Minimum direct gaps of crystals of space group P4/nmm

The minimum direct gaps shown here were calculated for 12 crystals of space group P4/nmm with Quantum ESPRESSO at the LDA level. The calculations start from structures that had already been relaxed with PBEsol. Unlike the other values, the mean atomic mass comes directly from the formula.

| crystal | minimum direct gap (eV) | mean atomic mass (u) |
|---|---|---|
| BaBrF | 4.57 | 79 |
| LaCuSeO | 1.45 | 74 |
| LaSF | 1.25 | 63 |
| KNaTe | 1.82 | 63 |
| LaCuSO | 1.55 | 63 |
| SrAgSF | 1.13 | 62 |
| WO3 | 0.53 | 58 |
| KLiTe | 2.35 | 58 |
| YClO | 4.81 | 47 |
| KMgAs | 1.11 | 46 |
| NaMgAs | 0.89 | 41 |
| CaClF | 5.37 | 32 |

Knowing the minimum direct gap of a crystal in this table says little about its mean atomic mass. The largest minimum direct gap belongs to CaClF with 5.37 eV, the smallest minimum direct gap to WO3 with 0.53 eV.